Single layers: mean nearest-neighbour distance and maximum atomic spin moment

This file holds mean nearest-neighbour distance and maximum atomic spin moment for 12 single layers. The values come from PBE+D3(BJ) calculations run in VASP.

| crystal | mean nearest-neighbour distance (Å) | max. spin moment of an atom (μB) |
|---|---|---|
| ScVTe10 | 2.8314 | 1.08 |
| ZrVTe2Se2 | 2.6255 | 1.40 |
| HfVTe2Se2 | 2.6223 | 1.46 |
| TiVTe2Se2 | 2.5741 | 1.29 |
| VInSe4 | 2.4958 | 0.71 |
| Fe2AsI | 2.4937 | 2.41 |
| MgCuBr3Cl | 2.4900 | 0.42 |
| VMoTeS3 | 2.4173 | 0.00 |
| TiNiCl6 | 2.3561 | 1.42 |
| Ni2PBr2Cl | 2.3433 | 0.77 |
| Fe3Se2S | 2.2526 | 2.52 |
| VBrClO | 2.1346 | 1.06 |

The largest maximum atomic spin moment belongs to Fe3Se2S (2.52 μB). The smallest maximum atomic spin moment belongs to VMoTeS3 (0.00 μB). In this table, the mean nearest-neighbour distance says little about the maximum atomic spin moment.